For 10 crystals that contain lithium, the table gives the density and volume per atom obtained from MACE-MPA-0 calculations in MACE.

```
crystal	density (g/cm³)	volume per atom (Å³)
LiSbTe2 (R-3m)	5.6	28.689
RbLi2Sb (Heusler)	3.7	25.042
LiGePb (P6_3/mmc)	6.9	23.084
LiDyS2 (R-3m)	4.7	20.454
Li2CoCl4 (Cmmm)	2.6	19.740
Li2Sn2O5 (Ccc2)	3.9	15.708
Li4Co3MoP4 (Amm2)	4.2	14.056
LiNi3Cu3Sn (Amm2)	8.1	12.651
Li2Pd3SN8 (R-3m)	5.4	10.535
Li7TaO6 (R3)	4.0	9.579
```

Of all entries, LiNi3Cu3Sn shows the highest density and Li2CoCl4 the lowest, with 8.1 g/cm³ and 2.6 g/cm³ respectively. For these crystals, knowing the density says little about the volume per atom. To obtain the density, the mean atomic mass is divided by the volume per atom. For a mass in u and a volume in Å³, a factor of 1.6605 converts the result to g/cm³.